**Density of states near the Fermi level and surface energy for films with (100) faces that contain silicon**

This data set lists the density of states near the Fermi level and surface energy of 15 films with (100) faces that contain silicon. All values were calculated with PBE in FLEUR.

```
crystal        crystal structure    film  DOS within 0.2 eV of the Fermi level (states/eV per atom)  surface energy (J/m²)
WMoSi4(100)                 C2/m   3.9 Å                                                       1.12                    2.3
Zr3Si2(100)               P4/mbm   7.1 Å                                                       1.11                    2.2
HfCo2Si2(100)             I4/mmm   5.6 Å                                                       1.07                    2.5
TiTaSi2(100)                Immm   7.1 Å                                                       0.68                    2.0
TiNbSi2(100)                Immm   7.1 Å                                                       0.66                    1.9
LaPd2Si2(100)             I4/mmm   8.6 Å                                                       0.65                    1.3
WSi2(100)                 I4/mmm   8.1 Å                                                       0.58                    2.7
TiSi(100)                   Pnma  16.3 Å                                                       0.52                    2.3
ZrHfSi2(100)              P2_1/m  10.6 Å                                                       0.51                    1.8
HfSi(100)              NiAs type   9.4 Å                                                       0.50                    1.7
TiPtSi2(100)              Pmn2_1   8.1 Å                                                       0.50                    1.0
Ni2SiGe(100)              Pmn2_1   6.8 Å                                                       0.45                    1.6
HfPtSi2(100)              Pmn2_1   8.2 Å                                                       0.38                    1.1
PdPtSi2(100)              Pmn2_1   7.1 Å                                                       0.38                    1.4
Pt2SiGe(100)                Pmma   9.9 Å                                                       0.18                    0.5
```

WSi2(100) has the highest surface energy of all entries, at 2.7 J/m². At the other end is Pt2SiGe(100), with 0.5 J/m². Crystals with a higher density of states near the Fermi level generally also have a higher surface energy, although the pattern is not without exceptions. The trend does not hold for Zr3Si2(100) and WSi2(100). Although Zr3Si2(100) has the higher density of states near the Fermi level of the two (1.11 states/eV per atom versus 0.58 states/eV per atom), its surface energy of 2.2 J/m² is lower than that of WSi2(100) (2.7 J/m²). TiNbSi2(100) and TiSi(100) also run against the trend. At 0.66 states/eV per atom, the density of states near the Fermi level of TiNbSi2(100) is higher than that of TiSi(100), which is 0.52 states/eV per atom. Even so, TiNbSi2(100) has the lower surface energy: 1.9 J/m², compared with 2.3 J/m² for TiSi(100). Of the crystals in the table, 4 contain platinum. Their mean surface energy is 1.0 J/m², whereas the others average 2.0 J/m².